The maximum gap near the Fermi level and maximum atomic spin moment of point defects in crystals that contain oxygen

I ran TPSS calculations in VASP for 11 point defects in crystals that contain oxygen, and the table below gives the maximum gap near the Fermi level and maximum atomic spin moment that came out of them. The crystal structures themselves had been relaxed beforehand with r2SCAN.

```
crystal,crystal structure,defect,max. gap near the Fermi level (eV),max. spin moment of an atom (μB)
Sc2GaInO6,R3,"Pb-doped, cell of 40 atoms",1.62,0.22
K2TaSbO6,P4/mmm,8.33% N,0.37,0.50
Al2O3,R-3,"Al vacancy (site 3 of 3), cell of 39 atoms",5.45,0.52
YAlO3,R-3c,16.7% N,3.13,0.50
Nb2O5,Pbam,"Sn-doped, cell of 28 atoms",2.17,0.53
YInO3,R32,"In vacancy, cell of 29 atoms",2.30,0.45
ZrTi2Pb3O9,Pm,5.56% N,1.50,0.48
LuYTa2O8,P2,"Ti-doped, cell of 24 atoms",3.66,0.12
TaInO4,P2/c,"Ge-doped, cell of 24 atoms",3.17,0.28
YVO4,I4_1/a,"W-doped, cell of 24 atoms",2.80,0.40
Y2TaNbO8,C2,"Y vacancy (site 1 of 2), cell of 23 atoms",2.48,0.55
```

As far as this table goes, the maximum gap near the Fermi level shows no clear dependence on the maximum atomic spin moment. With a maximum atomic spin moment of 0.52 μB, the Al vacancy in Al2O3 is almost level with Sn-doped Nb2O5 at 0.53 μB, but the maximum gap near the Fermi level is 5.45 eV for the Al vacancy in Al2O3 and 2.17 eV for Sn-doped Nb2O5.